Table of volume per atom and band gap for crystals that contain oxygen

Listed are 11 crystals that contain oxygen and their volume per atom and band gap. The calculations used PBEsol+U and were carried out in ABINIT 10.8.3. The mean atomic mass is taken from the formula of each crystal. It is not a result of the calculations.

\begin{tabular}{lrrr}
\hline
crystal & volume per atom (Å³) & band gap (eV) & mean atomic mass (u) \\
\hline
HfPbO3 (cubic perovskite) & 13.90 & 2.388 & 86.7 \\
BaSnO3 (cubic perovskite) & 14.06 & 0.773 & 60.8 \\
PbTiO3 (cubic perovskite) & 12.22 & 1.971 & 60.6 \\
BaZrO3 (cubic perovskite) & 14.67 & 3.122 & 55.3 \\
SnO2 (rutile) & 12.14 & 0.950 & 50.2 \\
BaTiO3 (cubic perovskite) & 12.77 & 2.050 & 46.6 \\
BaSrTi2O6 (Fm-3m) & 12.39 & 2.110 & 41.7 \\
TiSnO4 (Cmmm) & 11.35 & 1.946 & 38.4 \\
SrTiO3 (I4/mcm) & 11.93 & 2.320 & 36.7 \\
ZrTiO4 (I4\_1md) & 11.61 & 2.596 & 33.8 \\
TiO2 (rutile) & 10.54 & 2.165 & 26.6 \\
\hline
\end{tabular}

The mean atomic mass mostly follows the volume per atom. A larger volume per atom usually comes with a higher mean atomic mass. Compare BaZrO3 with HfPbO3. With 14.67 Å³ against 13.90 Å³, BaZrO3 has the larger volume per atom. Its mean atomic mass, however, is lower, at 55.3 u against 86.7 u. At one end of the volume per atom column stands BaZrO3 with 14.67 Å³. At the other end stands TiO2 with 10.54 Å³.